# Data set: lattice parameters a of crystals of space group P-3m1 that contain germanium

SIESTA was used with vdW-DF-C09 to calculate the lattice parameters a of the 14 crystals of space group P-3m1 that contain germanium tabulated below. Unlike the other columns, the mean atomic mass comes straight from the composition and involves no calculation of the crystal.

| crystal | mean atomic mass (u) | a (Å) |
|---|---|---|
| GeSnTe4 | 117 | 4.320 |
| LaAl2Ge2 | 68 | 4.312 |
| Sc2GeSb2Te7 | 108 | 4.198 |
| Ga2Ge2Te5 | 103 | 4.119 |
| Sc2GeSb2Se7 | 80 | 3.949 |
| Sc2Ge2Se5 | 70 | 3.916 |
| Ga2Ge2Se5 | 76 | 3.834 |
| Sc2GeSb2S7 | 53 | 3.800 |
| GeSnSe4 | 85 | 3.781 |
| Sc2Ge2S5 | 44 | 3.751 |
| Ga2Ge2S5 | 49 | 3.653 |
| Al2Ge2S5 | 40 | 3.621 |
| Ge5Se6S4 | 64 | 3.556 |
| Sc2Ge2O5 | 35 | 3.243 |

As a rule, though not without exception, a higher mean atomic mass is accompanied by a larger lattice parameter a in this set. The trend does not hold for GeSnSe4 and LaAl2Ge2. Although GeSnSe4 has the higher mean atomic mass of the two (85 u versus 68 u), its lattice parameter a of 3.781 Å is smaller than that of LaAl2Ge2 (4.312 Å).